# On the mean nearest-neighbour distance, band gap and lattice parameter c of crystals of space group Pbcn

For 7 crystals of space group Pbcn, the table gives the mean nearest-neighbour distance, band gap and lattice parameter c. The values come from calculations with PBE, carried out in the unnamed code.

| crystal | mean nearest-neighbour distance (Å) | band gap (eV) | c (Å) |
|---|---|---|---|
| TiO2 | 1.8748 | 2.62 | 4.92 |
| BiVO4 | 1.8323 | 2.50 | 5.39 |
| TaBiO4 | 2.0192 | 2.99 | 5.22 |
| SnO2 | 2.0644 | 0.99 | 5.31 |
| SnS2 | 2.5546 | 0.00 | 6.43 |
| BiPO4 | 1.7113 | 3.24 | 5.27 |
| Al2O3 | 1.8757 | 5.31 | 4.99 |

Where the lattice parameter c is larger, the band gap is usually smaller. BiPO4 and TiO2 form an exception. The lattice parameter c of BiPO4 (5.27 Å) is larger than that of TiO2 (4.92 Å). Even so, the band gap of BiPO4 (3.24 eV) is larger than that of TiO2 (2.62 eV). SnO2 and BiPO4 match closely in lattice parameter c, at 5.31 Å and 5.27 Å respectively. Their band gaps, 0.99 eV and 3.24 eV, do not. The lattice parameter c is largest for SnS2 (6.43 Å). It is smallest for TiO2 (4.92 Å).